### Calculated values of band gap, formation energy and lattice parameter a for crystals with the zinc-blende structure

I computed the band gap, formation energy and lattice parameter a of 11 crystals with the zinc-blende structure at the AM05 level with VASP, and the table below summarizes the values. Band gaps calculated with AM05 are usually smaller than measured ones.

| crystal | band gap (eV) | formation energy (eV/atom) | a (Å) |
|---|---|---|---|
| MgS | 3.436 | −1.33 | 5.6670 |
| SiGe | 0.529 | 0.02 | 5.5625 |
| PtSi | 0.000 | −0.35 | 5.3701 |
| ZnTe | 1.260 | −0.41 | 6.0889 |
| GeSn | 0.000 | 0.02 | 6.1402 |
| SiC | 1.233 | −0.26 | 4.3559 |
| ZrC | 0.421 | −0.19 | 5.0461 |
| HgTe | 0.000 | −0.18 | 6.5444 |
| CrSi | 0.000 | 1.20 | 5.3891 |
| RhGe | 0.000 | 0.08 | 5.4389 |
| HfC | 0.197 | −0.25 | 4.9911 |

In general, the formation energy is lower where the band gap is larger, though not in every case. For SiGe and PtSi, the trend is reversed: SiGe has the larger band gap of the two (0.529 eV and 0.000 eV), but the formation energy of SiGe (0.02 eV/atom) is higher than that of PtSi (−0.35 eV/atom).